**The density, mean nearest-neighbour distance and formation energy of crystals of three elements**

The table lists 10 crystals of three elements. For each one it gives the density, mean nearest-neighbour distance and formation energy. All values were calculated with r2SCAN+D3(BJ) in VASP.

| crystal | structure | density (g/cm³) | mean nearest-neighbour distance (Å) | formation energy (eV/atom) |
|---|---|---|---|---|
| Bi2TeI | R-3m | 7.3 | 3.098 | −0.38 |
| TiMoTe4 | Pmn2_1 | 7.1 | 2.731 | −0.45 |
| TiNbSe | P4/nmm | 6.7 | 2.644 | −0.87 |
| NbSbSe4 | C2/m | 5.7 | 2.609 | −0.58 |
| VSnSe4 | P2/m | 5.8 | 2.562 | −0.56 |
| Ga2TeSe | P3m1 | 5.2 | 2.496 | −0.52 |
| TaSnS4 | P2/m | 5.4 | 2.484 | −0.86 |
| ScInS3 | P3m1 | 3.5 | 2.462 | −1.35 |
| NbI2O | C2 | 5.5 | 2.333 | −1.65 |
| CdSnO2 | P4/nmm | 6.9 | 2.223 | −1.16 |

In most cases, the crystal with the higher formation energy also has the larger mean nearest-neighbour distance. The tendency does not hold for Ga2TeSe and TiNbSe. With −0.52 eV/atom against −0.87 eV/atom, Ga2TeSe has the higher formation energy, but with 2.496 Å against 2.644 Å, its mean nearest-neighbour distance is smaller.